Computed mean nearest-neighbour distance, formation energy and Fermi velocity for crystals that contain titanium

For 14 crystals that contain titanium, the mean nearest-neighbour distance, formation energy and Fermi velocity given in the table were obtained from r2SCAN calculations performed with VASP. The mean atomic mass requires no calculation, as it is fixed by the chemical formula.

```
crystal	structure	mean nearest-neighbour distance (Å)	mean atomic mass (u)	formation energy (eV/atom)	mean Fermi velocity (×10⁵ m/s)
TiWGe2	Pmm2	2.6536	94.24	-0.095	6.20
TiNbN2	Pmm2	2.1784	42.20	-1.469	2.85
TiMo	C2/m	2.6020	71.91	0.087	3.60
TiAl	P4/mmm	2.8138	37.42	-0.452	4.10
TiAlAu2	Heusler	2.7758	117.20	-0.474	4.57
TiNbC2	R-3m	2.1976	41.20	-0.906	6.49
Ti2SiGe	Immm	2.6149	49.11	-0.492	3.68
TiNi2Sn	Heusler	2.6286	70.99	-0.444	3.32
TiVAl2	P4/mmm	2.7257	38.19	-0.366	4.24
TiMoC2	R-3m	2.1642	41.96	-0.578	5.47
TiTaNb2	Heusler	2.8461	103.66	0.051	4.22
LiTiO2	R3m	2.0587	21.70	-2.807	3.88
TiNbCu2	P4mm	2.5936	66.97	-0.014	3.83
TiAl3	I4/mmm	2.7016	32.20	-0.438	4.99
```

The Fermi velocity is highest for TiNbC2 (6.49 ×10⁵ m/s) and lowest for TiNbN2 (2.85 ×10⁵ m/s). The mean nearest-neighbour distance does not follow the Fermi velocity in any evident way across this set. While the Fermi velocity hardly differs between LiTiO2 (3.88 ×10⁵ m/s) and TiNbCu2 (3.83 ×10⁵ m/s), the mean nearest-neighbour distance does, being 2.0587 Å for the former and 2.5936 Å for the latter.